# Crystals that contain palladium and their density of states near the Fermi level and Fermi velocity

The calculations cover 20 crystals that contain palladium. They were run with r2SCAN in the unnamed code. The table collects the resulting density of states near the Fermi level and Fermi velocity. The atomic positions and cells had already been relaxed with PBE. Unlike the other columns, the mean atomic mass is not computed. It is taken from the formula.

```json
[
  {"crystal": "PdPt2", "structure": "P-3m1", "DOS within 0.2 eV of the Fermi level (states/eV per atom)": 1.8, "mean Fermi velocity (×10⁵ m/s)": 3.5, "mean atomic mass (u)": 166},
  {"crystal": "MnPd", "structure": "R-3m", "DOS within 0.2 eV of the Fermi level (states/eV per atom)": 0.6, "mean Fermi velocity (×10⁵ m/s)": 5.7, "mean atomic mass (u)": 81},
  {"crystal": "FeCoPd2", "structure": "Pmmm", "DOS within 0.2 eV of the Fermi level (states/eV per atom)": 0.7, "mean Fermi velocity (×10⁵ m/s)": 4.0, "mean atomic mass (u)": 82},
  {"crystal": "Mn2Pd", "structure": "P-3m1", "DOS within 0.2 eV of the Fermi level (states/eV per atom)": 0.5, "mean Fermi velocity (×10⁵ m/s)": 4.4, "mean atomic mass (u)": 72},
  {"crystal": "Co2CuPd", "structure": "P4mm", "DOS within 0.2 eV of the Fermi level (states/eV per atom)": 0.6, "mean Fermi velocity (×10⁵ m/s)": 4.3, "mean atomic mass (u)": 72},
  {"crystal": "MnCo2Pd", "structure": "P4mm", "DOS within 0.2 eV of the Fermi level (states/eV per atom)": 0.6, "mean Fermi velocity (×10⁵ m/s)": 3.6, "mean atomic mass (u)": 70},
  {"crystal": "Fe2Pd", "structure": "P-3m1", "DOS within 0.2 eV of the Fermi level (states/eV per atom)": 0.9, "mean Fermi velocity (×10⁵ m/s)": 3.1, "mean atomic mass (u)": 73},
  {"crystal": "CoAgPdPt", "structure": "Pmmm", "DOS within 0.2 eV of the Fermi level (states/eV per atom)": 0.7, "mean Fermi velocity (×10⁵ m/s)": 4.7, "mean atomic mass (u)": 117},
  {"crystal": "Hg2PdPt", "structure": "C2/m", "DOS within 0.2 eV of the Fermi level (states/eV per atom)": 0.4, "mean Fermi velocity (×10⁵ m/s)": 7.6, "mean atomic mass (u)": 176},
  {"crystal": "PdPt", "structure": "R-3m", "DOS within 0.2 eV of the Fermi level (states/eV per atom)": 1.8, "mean Fermi velocity (×10⁵ m/s)": 3.5, "mean atomic mass (u)": 151},
  {"crystal": "Ni2PdPt", "structure": "Pmmm", "DOS within 0.2 eV of the Fermi level (states/eV per atom)": 1.2, "mean Fermi velocity (×10⁵ m/s)": 2.9, "mean atomic mass (u)": 105},
  {"crystal": "PdPtTe2", "structure": "P-3m1", "DOS within 0.2 eV of the Fermi level (states/eV per atom)": 0.5, "mean Fermi velocity (×10⁵ m/s)": 5.7, "mean atomic mass (u)": 139},
  {"crystal": "Mn2ZnPd", "structure": "P4/mmm", "DOS within 0.2 eV of the Fermi level (states/eV per atom)": 0.4, "mean Fermi velocity (×10⁵ m/s)": 6.5, "mean atomic mass (u)": 70},
  {"crystal": "NiPd", "structure": "CsCl type", "DOS within 0.2 eV of the Fermi level (states/eV per atom)": 1.0, "mean Fermi velocity (×10⁵ m/s)": 4.2, "mean atomic mass (u)": 83},
  {"crystal": "Ni2Pd", "structure": "P-3m1", "DOS within 0.2 eV of the Fermi level (states/eV per atom)": 1.2, "mean Fermi velocity (×10⁵ m/s)": 3.1, "mean atomic mass (u)": 75},
  {"crystal": "Co2Pd", "structure": "P-3m1", "DOS within 0.2 eV of the Fermi level (states/eV per atom)": 0.8, "mean Fermi velocity (×10⁵ m/s)": 3.8, "mean atomic mass (u)": 75},
  {"crystal": "FePd", "structure": "R-3m", "DOS within 0.2 eV of the Fermi level (states/eV per atom)": 0.9, "mean Fermi velocity (×10⁵ m/s)": 4.0, "mean atomic mass (u)": 81},
  {"crystal": "CoPd", "structure": "R-3m", "DOS within 0.2 eV of the Fermi level (states/eV per atom)": 1.1, "mean Fermi velocity (×10⁵ m/s)": 3.7, "mean atomic mass (u)": 83},
  {"crystal": "Fe2CoPd", "structure": "P4/mmm", "DOS within 0.2 eV of the Fermi level (states/eV per atom)": 0.4, "mean Fermi velocity (×10⁵ m/s)": 5.2, "mean atomic mass (u)": 69},
  {"crystal": "ZnPd", "structure": "P4/mmm", "DOS within 0.2 eV of the Fermi level (states/eV per atom)": 0.2, "mean Fermi velocity (×10⁵ m/s)": 11.0, "mean atomic mass (u)": 86}
]
```

Crystals with a higher density of states near the Fermi level mostly have a lower Fermi velocity. This is a tendency, not a strict rule. An exception appears with NiPd and MnCo2Pd. Of the two, NiPd has the higher density of states near the Fermi level: 1.0 states/eV per atom versus 0.6 states/eV per atom. Its Fermi velocity, however, is higher: 4.2 ×10⁵ m/s versus 3.6 ×10⁵ m/s. We see the same break with MnPd and Mn2Pd. For MnPd, the density of states near the Fermi level is 0.6 states/eV per atom. For Mn2Pd, it is 0.5 states/eV per atom. So MnPd has the higher density of states near the Fermi level of the two. Still, its Fermi velocity is higher: 5.7 ×10⁵ m/s for MnPd and 4.4 ×10⁵ m/s for Mn2Pd. The Fermi velocity is highest for ZnPd (11.0 ×10⁵ m/s). It is lowest for Ni2PdPt (2.9 ×10⁵ m/s).